### Crystals of four elements compared by density of states near the Fermi level and volume per atom

Below are density of states near the Fermi level and volume per atom of 11 crystals of four elements. None of the values is measured. They were computed in CP2K 2026.2 with PBEsol. The mean atomic mass is not a calculated result. It follows from the formula.

\begin{tabular}{lrrrr}
\hline
crystal & structure & mean atomic mass (u) & DOS within 0.2 eV of the Fermi level (states/eV per atom) & volume per atom (Å³) \\
\hline
BaNiCuSb2 & I-4m2 & 101 & 0.41 & 23.353 \\
GaIn4As4P & I4mm & 86 & 0.54 & 21.834 \\
La2CuAgAs4 & P-4m2 & 94 & 0.22 & 21.441 \\
Cu2GeSe2S & Imm2 & 65 & 0.22 & 20.618 \\
ZrTiW2Si4 & Pmm2 & 77 & 0.42 & 15.470 \\
GaCuSO & P3m1 & 45 & 0.30 & 15.010 \\
TiNi2PtSi4 & Pm & 59 & 0.57 & 13.613 \\
TaWSiC & R3m & 101 & 0.68 & 13.323 \\
NbCu2BrN2 & P-6m2 & 55 & 0.74 & 13.019 \\
LaNiBN & P4/nmm & 56 & 0.40 & 12.802 \\
WMoSiC & P3m1 & 80 & 0.35 & 12.430 \\
\hline
\end{tabular}

The density of states near the Fermi level and the volume per atom show no clear relation in this table.